Calculated volume per atom, net spin moment per atom and formation energy for crystals that contain niobium

In the following table, 8 crystals that contain niobium are compared by their volume per atom, net spin moment per atom and formation energy. These values come from calculations with PBE in VASP. The mean atomic mass is included for comparison. It is found from the formula rather than from the calculations.

```
crystal    structure  volume per atom (Å³)  net moment per atom (μB)  mean atomic mass (u)  formation energy (eV/atom)
Nb2MnC2       P4/mbm                 11.05                     0.302                  53.0                       -0.09
Nb4Mn5Ni3      P-6m2                 13.13                     0.000                  68.5                       -0.16
Nb4Ni2B        Fd-3m                 14.79                     0.000                  71.4                       -0.23
Nb2V2MnC3   P6_3/mmc                 11.96                     0.362                  47.3                       -0.30
Nb3Ni20B6      Fm-3m                 10.23                     0.000                  52.3                       -0.35
Nb3Ni4B7        Cmcm                  9.46                     0.000                  42.1                       -0.56
NbVCrN3        P-62c                 10.15                     0.220                  39.6                       -0.89
Ta2NbVO8        Cmm2                 11.70                     0.280                  52.8                       -2.62
```

The net spin moment per atom and the mean atomic mass do not seem to be related in any clear way for these crystals. A mean net spin moment per atom of 0.000 μB is found for the 4 crystals that contain nickel, while the other crystals have a mean of 0.291 μB.